### Results for crystals of two elements: Fermi velocity and density of states near the Fermi level

Calculations with PBEsol in GPAW gave the Fermi velocity and density of states near the Fermi level of 11 crystals of two elements. These values are collected in the table. The crystal structures were relaxed beforehand with PBE. Unlike the other columns, the mean atomic mass is fixed by the formula. It was not calculated.

```
crystal   structure  mean atomic mass (u)  mean Fermi velocity (×10⁵ m/s)  DOS within 0.2 eV of the Fermi level (states/eV per atom)
ScSb      rock salt                    83                           6.509                                                        0.2
MoC         WC type                    54                           5.495                                                        0.2
AlPd      CsCl type                    67                          10.656                                                        0.3
Ag3Pt    Cu3Au type                   130                           8.525                                                        0.3
Zn3In          Pmm2                    78                          11.346                                                        0.3
WN          WC type                    99                           7.104                                                        0.5
NiTe2     CdI2 type                   105                           5.621                                                        0.6
Co2Ag     CdI2 type                    75                           4.209                                                        0.7
NiW3     Cu3Au type                   153                           5.200                                                        0.8
TaC         WC type                    96                           3.632                                                        0.8
CoPt           R-3m                   127                           3.843                                                        1.1
```

In most pairs of crystals, the one with the higher density of states near the Fermi level has the lower Fermi velocity. WN and MoC break the tendency. With 0.5 states/eV per atom, the density of states near the Fermi level of WN is higher than the 0.2 states/eV per atom of MoC. Its Fermi velocity, 7.104 ×10⁵ m/s, is higher than the 5.495 ×10⁵ m/s of MoC.